## Calculated density of states near the Fermi level, change in volume per atom and substitution energy for indium-doped crystals

The density of states near the Fermi level, change in volume per atom and substitution energy given below were computed for 17 indium-doped crystals at the PBE level, with the unnamed plane-wave code used for all runs.

```
crystal      crystal structure                                                              defect  DOS within 0.4 eV of the Fermi level (states/eV per atom)  change in volume (%)  substitution energy (eV)
Si3Ge5Sn2                  R3m                                          In-doped, cell of 30 atoms                                                      0.107                 −0.33                      0.21
Si5Sn3                     R3m                                          In-doped, cell of 32 atoms                                                      0.113                 −0.08                      0.48
Si3Ge4Sn2C                Imm2                                          In-doped, cell of 30 atoms                                                      0.180                  1.92                      0.51
NaLiSn4As4                P2/m                                          In-doped, cell of 30 atoms                                                      0.277                  0.66                      0.21
Ag6SnSb                   Pmm2                                          In-doped, cell of 32 atoms                                                      0.278                 −0.28                     −0.12
ZnAg6Si                   Pmm2                                          In-doped, cell of 32 atoms                                                      0.286                  2.00                      0.19
VMnB2O6                    R-3                                          In-doped, cell of 40 atoms                                                      0.316                  2.13                      1.80
Li2Ga4PtRh                R-3m  In-doped, +2% biaxial strain in the (0001) plane, cell of 32 atoms                                                      0.333                  0.74                      0.34
CuAu3Sn4                 P-3m1                                          In-doped, cell of 32 atoms                                                      0.337                 −0.41                     −0.03
Cu3AuSn4                  P2/m                                          In-doped, cell of 32 atoms                                                      0.360                 −0.17                     −0.02
NiPdSi2                 P2_1/m                                          In-doped, cell of 32 atoms                                                      0.363                  2.72                      2.94
ReMoTe2S2                 Imm2                                          In-doped, cell of 24 atoms                                                      0.415                  7.11                      1.70
Mg6AlSn                  P-6m2                                          In-doped, cell of 24 atoms                                                      0.426                  0.78                      0.05
TiMoN2                P6_3/mmc                                          In-doped, cell of 32 atoms                                                      0.536                  1.94                      3.97
Ti2Ta2Si3Ge                 Pm                                          In-doped, cell of 32 atoms                                                      0.629                  1.27                      0.99
Ti3Pd5                  P4/mmm                                          In-doped, cell of 32 atoms                                                      0.793                  1.20                      0.41
Ti2CdPb                   Pmmm                                          In-doped, cell of 32 atoms                                                      0.910                  0.32                     −0.23
```

A higher substitution energy mostly goes together with a larger change in volume per atom in this table. An exception is found for In-doped Si5Sn3 and In-doped ZnAg6Si: In-doped Si5Sn3 has the higher substitution energy of the two (0.48 eV against 0.19 eV), yet its change in volume per atom is smaller (−0.08 % against 2.00 %). This is also observed for In-doped Si3Ge5Sn2 and In-doped Ti2CdPb. Here, In-doped Si3Ge5Sn2 is found to have the higher substitution energy of the two (0.21 eV, against −0.23 eV for In-doped Ti2CdPb), but a change in volume per atom of −0.33 %, which is smaller than the 0.32 % of In-doped Ti2CdPb. The largest change in volume per atom in the table is found for In-doped ReMoTe2S2 (7.11 %), and the smallest change in volume per atom for In-doped CuAu3Sn4 (−0.41 %). All defects are taken as neutral, with energies given relative to the pure elements as the source and sink of atoms.